## Overview of the calculated volume per atom and density of crystals of space group Cmmm that contain oxygen

Calculations with MACE-MPA-0, carried out in MACE, provided the volume per atom and density of the 10 crystals of space group Cmmm that contain oxygen given in the table. The column for the mean atomic mass contains no calculated results, since this quantity is determined by the formula.

| crystal | volume per atom (Å³) | mean atomic mass (u) | density (g/cm³) |
|---|---|---|---|
| VCrO4 | 10.23 | 27.8 | 4.5 |
| PbC3O8 | 10.43 | 30.9 | 4.9 |
| Ge3PbO8 | 10.90 | 46.1 | 7.0 |
| Ge2Sn3O10 | 11.38 | 44.1 | 6.4 |
| HfVO4 | 11.63 | 48.9 | 7.0 |
| La3ScAl2O9 | 11.86 | 44.0 | 6.2 |
| HfMoO4 | 12.59 | 56.4 | 7.4 |
| NaNb2O5 | 12.92 | 36.1 | 4.6 |
| SrLaCuO4 | 13.50 | 50.6 | 6.2 |
| BiSbS2O2 | 19.67 | 71.1 | 6.0 |

In general, a higher mean atomic mass is accompanied by a larger volume per atom. An exception to this trend is Ge3PbO8: its mean atomic mass is higher than that of NaNb2O5 (46.1 u vs 36.1 u), yet its volume per atom is smaller (10.90 Å³ vs 12.92 Å³). Of the crystals listed, BiSbS2O2 has the largest volume per atom (19.67 Å³) and VCrO4 the smallest volume per atom (10.23 Å³).